## Volume per atom and density of states near the Fermi level in a set of crystals of three elements

This table gives calculated values of the volume per atom and density of states near the Fermi level for 11 crystals of three elements, with every calculation done in VASP at the RPBE+D3 level.

| crystal | structure | volume per atom (Å³) | DOS within 0.2 eV of the Fermi level (states/eV per atom) |
|---|---|---|---|
| InAuSb2 | R3m | 32.0 | 0.620 |
| SrSnP | P4/nmm | 29.4 | 0.279 |
| InBSb2 | R3m | 26.6 | 0.201 |
| LiMgBi | P4/nmm | 23.0 | 0.217 |
| MgSnP | P4/nmm | 22.5 | 0.191 |
| LiSnP | P4/nmm | 22.1 | 0.447 |
| LiAlSi | P4/nmm | 17.5 | 0.163 |
| Si2GeC | R3m | 15.4 | 0.214 |
| ZnSnN2 | P-6m2 | 15.1 | 0.262 |
| ZnGeN2 | P-6m2 | 13.0 | 0.392 |
| ZnSiN2 | P-6m2 | 11.6 | 0.273 |

Comparing the volume per atom with the density of states near the Fermi level, no clear relation between the two can be seen for these crystals.